**Calculated surface energy and work function for films that contain aluminium**

Here you will find 11 films that contain aluminium, each with its surface energy and work function as calculated in SIESTA at the PBE level.

| crystal | crystal structure | film | surface energy (J/m²) | work function (eV) |
|---|---|---|---|---|
| Al6Co2CuIr3(10-10) | P-3m1 | 3.6 Å | 2.3 | 4.1 |
| NbAl(11-20) | WC type | 10.3 Å | 1.9 | 3.6 |
| Al4CuIr(11-20) | R-3m | 6.2 Å | 1.5 | 4.2 |
| Al2Pt(100) | I4/mcm | 12.2 Å | 1.5 | 3.8 |
| AlWN2(11-20) | P3m1 | 7.5 Å | 1.4 | 3.5 |
| Al4NiCu2(11-20) | R3m | 6.9 Å | 1.4 | 3.9 |
| LaAl3Au(100) | I4mm | 8.8 Å | 1.3 | 3.7 |
| AlAg(11-20) | R-3m | 8.9 Å | 0.9 | 4.1 |
| Al3CuAg(11-20) | P3m1 | 4.3 Å | 0.9 | 4.1 |
| Al3Cu(111) | Cu3Au type | 9.1 Å | 0.8 | 3.9 |
| Al3Sn(100) | I4/mmm | 4.3 Å | 0.6 | 4.1 |

The surface energy ranges from 0.6 J/m² for Al3Sn(100) up to 2.3 J/m² for Al6Co2CuIr3(10-10). No clear link between the work function and the surface energy shows up in these results.